# Current results on formation energy and density for crystals that contain boron

Below are the formation energy and density for 11 crystals that contain boron. I obtained every value from PBEsol calculations run in VASP 6.6.1.

| crystal | formation energy (eV/atom) | density (g/cm³) |
|---|---|---|
| Al3GaInB3N8 (Pm) | −0.86 | 4.6 |
| Rb2KTa3B2O12 (Amm2) | −2.71 | 6.0 |
| Mn2InB2 (Cmmm) | −0.24 | 8.0 |
| Sr3BPO3 (P6_3/mmc) | −2.40 | 3.9 |
| B2SbP (P3m1) | 0.14 | 4.9 |
| GaB2Sb3 (Imm2) | 0.30 | 6.0 |
| MgMn2B2 (Cmmm) | −0.34 | 5.3 |
| Nb2BAs (P6_3/mmc) | −0.76 | 7.8 |
| InBN2 (P3m1) | 0.03 | 6.1 |
| Ti3Ga2Pd3B (Amm2) | −0.53 | 8.1 |
| NbMoB4 (Immm) | −0.57 | 7.3 |

The values of formation energy do not follow the density in any obvious way. Ti3Ga2Pd3B comes out with the highest density in the table, 8.1 g/cm³, while the lowest density, 3.9 g/cm³, belongs to Sr3BPO3. Rb2KTa3B2O12 and InBN2 have nearly the same density (6.0 g/cm³ and 6.1 g/cm³), yet their formation energy differs clearly, at −2.71 eV/atom against 0.03 eV/atom. Some of these crystals exist only on paper, and calculations of this kind cannot show whether each of them can be made.